**Crystals of two elements: maximum zone-centre phonon frequency without LO shift, Debye temperature and density of states near the Fermi level**

This table contains 7 crystals of two elements. Their maximum zone-centre phonon frequency without LO shift, Debye temperature and density of states near the Fermi level were computed with GFN1-xTB in tblite.

```
crystal        max. phonon at Γ, no LO shift (cm⁻¹)  elastic Debye temperature (K)  DOS within 0.2 eV of the Fermi level (states/eV per atom)
Ge9Sn (Imm2)                                  238.9                         281.86                                                        0.0
Ge7Sn (P-43m)                                 229.9                         273.88                                                        0.0
Ge9Pb (Imm2)                                  224.1                         258.31                                                        0.0
Ge3C (R3m)                                    509.4                         300.34                                                        0.1
SiC (R-3m)                                    834.7                         962.67                                                        0.2
SiC (Imm2)                                    829.5                         879.96                                                        0.3
Nb5S4 (I4/m)                                  219.6                         287.29                                                        1.1
```

In most cases, the maximum zone-centre phonon frequency without LO shift is higher where the Debye temperature is higher. The tendency is not followed by Nb5S4 and Ge7Sn. Although the Debye temperature of Nb5S4 is higher (287.29 K against 273.88 K), its maximum zone-centre phonon frequency without LO shift is lower than that of Ge7Sn (219.6 cm⁻¹ against 229.9 cm⁻¹).

The Debye temperature ranges from 258.31 K for Ge9Pb to 962.67 K for SiC (R-3m). Crystals that contain carbon, 3 in number, average 714.32 K in Debye temperature, while the remaining crystals average 275.34 K.